### Crystals of space group P3m1 that contain phosphorus, with calculated volume per atom, elastic constant C44 and elastic constant C13

The following 9 crystals of space group P3m1 that contain phosphorus were calculated with r2SCAN in the unnamed code, and the table reports their volume per atom, elastic constant C44 and elastic constant C13.

```
crystal     volume per atom (Å³)  C44 (GPa)  C13 (GPa)
TiTaMoP3                   15.18     174.90        146
AlGaPN                     15.50      55.35         61
AlGaInP3                   22.12      40.24         41
Al4SbAs2P                  23.80      33.28         34
Al2InAs2P                  23.80      35.57         38
AlInAsP                    24.23      30.78         36
Ga6Sb3As2P                 25.34      35.46         28
Al6Sb3As2P                 25.64      33.20         33
In6Sb3As2P                 31.31      22.11         28
```

In general, the elastic constant C13 falls as the volume per atom rises, though not in every case. One departure concerns AlInAsP and Al4SbAs2P. The volume per atom is 24.23 Å³ for AlInAsP and 23.80 Å³ for Al4SbAs2P, while the elastic constant C13 is 36 GPa and 34 GPa respectively, so the elastic constant C13 of AlInAsP is higher despite the larger volume per atom. For the 6 entries that contain arsenic, the elastic constant C13 averages 33 GPa. The corresponding mean for the other entries is 83 GPa.